**Crystals of three elements and their volume per atom and maximum zone-centre phonon frequency without LO shift**

Calculations with PET-OMat-S in UPET provided the volume per atom and maximum zone-centre phonon frequency without LO shift for the 20 crystals of three elements in the following table.

| crystal | volume per atom (Å³) | max. phonon at Γ, no LO shift (cm⁻¹) |
|---|---|---|
| GaPb6Bi (R-3m) | 31.07 | 62.78 |
| KCuTe (P4/nmm) | 27.59 | 142.79 |
| CeCuBi (half-Heusler) | 25.94 | 144.06 |
| CoCuAg2 (Heusler) | 14.73 | 191.61 |
| Lu2GeTe (I-42d) | 36.02 | 195.99 |
| LiYTe2 (R-3m) | 28.84 | 219.78 |
| ZrNbCu2 (Amm2) | 16.31 | 245.23 |
| Mn2FeNi3 (Pmmm) | 11.89 | 260.70 |
| Ti2SiTe6 (C2/m) | 28.80 | 270.47 |
| NdMo6Te8 (R-3) | 25.36 | 276.36 |
| Fe3SiSn (R3m) | 14.36 | 315.47 |
| CoNiSi (half-Heusler) | 12.83 | 324.28 |
| Al4CuRh (I422) | 15.39 | 339.16 |
| Al5Co2Ru3 (C2/m) | 12.86 | 366.57 |
| Be4CdSe5 (I-4m2) | 19.48 | 567.71 |
| Re3SnC (Pm-3m) | 14.39 | 575.07 |
| Ta4NbC5 (R-3m) | 11.27 | 638.26 |
| AlInO3 (P6_3/mmc) | 11.24 | 743.25 |
| TiSiC2 (Pm) | 11.89 | 785.27 |
| Mg3FeB8 (Cmmm) | 8.92 | 875.52 |

On the whole, the maximum zone-centre phonon frequency without LO shift runs against the volume per atom, with a larger volume per atom usually accompanied by a lower maximum zone-centre phonon frequency without LO shift. One case against the tendency: Be4CdSe5, with a larger volume per atom than Mn2FeNi3 (19.48 Å³ against 11.89 Å³), has a maximum zone-centre phonon frequency without LO shift of 567.71 cm⁻¹, which is higher than the 260.70 cm⁻¹ of Mn2FeNi3. For volume per atom, the extremes are Lu2GeTe with 36.02 Å³ and Mg3FeB8 with 8.92 Å³.